## Computed values of minimum direct gaps for crystals of four elements

Listed in the table are the minimum direct gaps of 9 crystals of four elements, computed with PBE+D3 using the GPAW code. The structures themselves come from an earlier relaxation with PBE+D3(BJ), not from the method used for the properties. The mean atomic mass, by contrast, is not a result of the calculations. It can be found from the formula.

| crystal | minimum direct gap (eV) | mean atomic mass (u) |
|---|---|---|
| Al4TeSe2S (P3m1) | 1.4 | 53.19 |
| CuAuO4F2 (C2) | 0.8 | 45.31 |
| GaIn5Se5S (P3m1) | 0.3 | 89.23 |
| Ga4Te2SeS (P3m1) | 0.5 | 80.64 |
| Ga2In2TeSe3 (P3m1) | 0.2 | 91.70 |
| CuHClF (R3m) | 0.9 | 29.75 |
| Ga4TeSe2S (P3m1) | 0.6 | 74.56 |
| GaBPN (P-6m2) | 0.9 | 31.38 |
| Ca2CdSnF8 (P4mm) | 3.3 | 38.60 |

A larger minimum direct gap and a lower mean atomic mass tend to go together in these crystals, even if not every crystal fits the pattern. Look at Ca2CdSnF8 and CuHClF to see that the rule is not strict: Ca2CdSnF8 has a larger minimum direct gap (3.3 eV against 0.9 eV), but a higher mean atomic mass (38.60 u against 29.75 u). Ca2CdSnF8 stands out with the largest minimum direct gap in the table (3.3 eV), while the smallest minimum direct gap belongs to Ga2In2TeSe3 (0.2 eV). Taking the mean minimum direct gap of the 5 crystals that contain gallium gives 0.5 eV, and the same mean for all the others gives 1.6 eV.